# Calculated band gap and Young's modulus for crystals that contain aluminium

The table lists the band gap and Young's modulus of 14 crystals that contain aluminium, calculated with PBEsol in VASP. The mean atomic mass column reflects the formula of each crystal, not a computed value.

```
crystal             mean atomic mass (u)  band gap (eV)  Young's modulus (GPa)
VAlFe2 (Heusler)                    47.4           0.00                 366.74
Ca2TaAlO6 (P4/mmm)                  38.4           1.67                 273.04
TiAl2 (Cmmm)                        33.9           0.00                 205.98
ScAl2Ga3N6 (P-4m2)                  32.7           2.36                 205.79
Al2Mo (P6/mmm)                      50.0           0.00                 190.04
Al2W (Cmmm)                         79.3           0.00                 162.76
Al2InF9 (P-3m1)                     28.3           5.39                 142.51
Al3GaB2As6 (P31m)                   51.8           0.53                 129.57
Al4SbAs2P (P-42m)                   51.3           0.51                  94.84
Al4Ga2Sb3P3 (Pm)                    58.8           0.33                  92.30
Al6BiSbAs4 (C222)                   66.0           0.85                  85.13
Al2SbAs (C222)                      62.7           1.05                  84.79
InAlSb2 (P-4m2)                     96.3           0.48                  62.86
AlCd2AgSe4 (I-42m)                  84.4           0.71                  45.66
```

The Young's modulus ranges from 45.66 GPa for AlCd2AgSe4 up to 366.74 GPa for VAlFe2. Crystals with a higher Young's modulus mostly have a lower mean atomic mass. The trend fails for VAlFe2 against Al2InF9: VAlFe2 leads in Young's modulus (366.74 GPa against 142.51 GPa), but its mean atomic mass is higher (47.4 u against 28.3 u).

Calculations of this kind do not show whether all of these crystals can be made, and some of them exist only on paper.